Mean nearest-neighbour distance, band gap and density for a set of crystals of space group P1

The entries in the table are the mean nearest-neighbour distance, band gap and density of 8 crystals of space group P1, computed with PBEsol in SIESTA 5.4.2. The mean atomic mass in the table is not a result of the calculations but follows directly from the chemical formula.

```
crystal     mean nearest-neighbour distance (Å)  band gap (eV)  density (g/cm³)  mean atomic mass (u)
Mg3ZnCd2O6                                 2.00            1.3            4.800                  38.3
LuScSiGeO7                                 1.77            4.4            5.275                  39.3
Zr2HfTiO8                                  2.01            2.9            6.647                  44.7
Sc2AlIn3N6                                 2.03            1.8            5.293                  45.4
Co2NiPdSi4                                 2.35            0.0            7.105                  49.4
Al4Co2CuPt                                 2.42            0.0            7.816                  60.6
Ga2HgS4                                    2.32            1.1            5.114                  66.9
Hf3WO8                                     2.05            0.0           10.564                  70.6
```

On the whole, the mean nearest-neighbour distance is smaller where the band gap is larger. The trend does not hold for Zr2HfTiO8 and Mg3ZnCd2O6. With 2.9 eV, Zr2HfTiO8 has the larger band gap (against 1.3 eV for Mg3ZnCd2O6), but its mean nearest-neighbour distance is larger: 2.01 Å against 2.00 Å. The 4 crystals that contain oxygen have a mean band gap of 2.1 eV, compared with 0.7 eV for the rest.